# Band gaps for crystals of space group P-4m2

For 17 crystals of space group P-4m2 I ran GLLB-SC calculations in GPAW. The table gives the resulting band gaps. Before computing the values, I relaxed the structures with PBEsol. The mean atomic mass is not computed. I derived it from the formula.

\begin{tabular}{lrr}
\hline
crystal & band gap (eV) & mean atomic mass (u) \\
\hline
Ti3GeO8 & 4.17 & 29 \\
MgZnS2 & 4.62 & 38 \\
AlGa2InAs4 & 1.00 & 73 \\
ScNbO4 & 4.02 & 34 \\
ZrSnC2 & 1.21 & 58 \\
Zr3HfO8 & 7.29 & 48 \\
HfTi3O8 & 4.23 & 38 \\
AlGa3Sb4 & 0.72 & 90 \\
AlBAs2 & 1.11 & 47 \\
ScAlN2 & 4.42 & 25 \\
Ga3AlAs4 & 1.47 & 67 \\
ZrHf2TiO8 & 4.31 & 52 \\
Cd2TeS & 1.32 & 96 \\
ZrHfS4 & 1.76 & 66 \\
ZnBeS2 & 4.98 & 35 \\
Al2SbAs & 1.49 & 63 \\
Zn2TeS & 1.84 & 73 \\
\hline
\end{tabular}

Where the band gap is larger, the mean atomic mass is mostly lower. Compare Zr3HfO8 and Ti3GeO8. The band gap of Zr3HfO8 is larger (7.29 eV against 4.17 eV), but its mean atomic mass, 48 u, is higher than that of Ti3GeO8, 29 u. Averaged over the 5 crystals that contain oxygen, the band gap is 4.80 eV. For the others it is 2.16 eV.